## Table of layer spacing, band gap, interlayer binding energy and mean nearest-neighbour distance for sheets that contain selenium

The table lists the layer spacing, band gap, interlayer binding energy and mean nearest-neighbour distance of 9 sheets that contain selenium, calculated with LDA in GPAW 26.7.0.

```
crystal                                form  layer spacing (Å)  band gap (eV)  binding energy of the two layers (J/m²)  mean nearest-neighbour distance (Å)
GaSe                turned 180°, Se over Ga             7.8906            1.6                                     0.14                                2.429
GeSeS                turned 180°, S over Se             6.5590            0.0                                     0.08                                2.447
TiSe2               turned 180°, Se over Ti             6.0278            0.0                                     0.25                                2.512
GaInSe2             turned 180°, Se over Se             8.7914            1.3                                     0.07                                2.527
In2SeS            parallel, S over a hollow             8.0314            1.2                                     0.16                                2.554
WTeSe               turned 180°, Se over Te             7.3855            0.9                                     0.09                                2.573
GeSb2Se4   turned 180°, Se over a deeper Se            12.8358            0.0                                     0.26                                2.739
BiAsTeSe2           turned 180°, Te over Se            10.3510            0.4                                     0.12                                2.798
Sb2TeSe2            turned 180°, Se over Se             9.6182            0.3                                     0.26                                2.873
```

The mean nearest-neighbour distance ranges from 2.429 Å for GaSe to 2.873 Å for Sb2TeSe2. In general, the layer spacing is larger where the mean nearest-neighbour distance is larger. TiSe2 and GaSe are one exception to this tendency: TiSe2 has the larger mean nearest-neighbour distance (2.512 Å against 2.429 Å), yet its layer spacing is smaller (6.0278 Å against 7.8906 Å). The mean nearest-neighbour distance is almost equal for TiSe2 and GaInSe2, at 2.512 Å and 2.527 Å. Their layer spacings differ clearly, at 6.0278 Å and 8.7914 Å.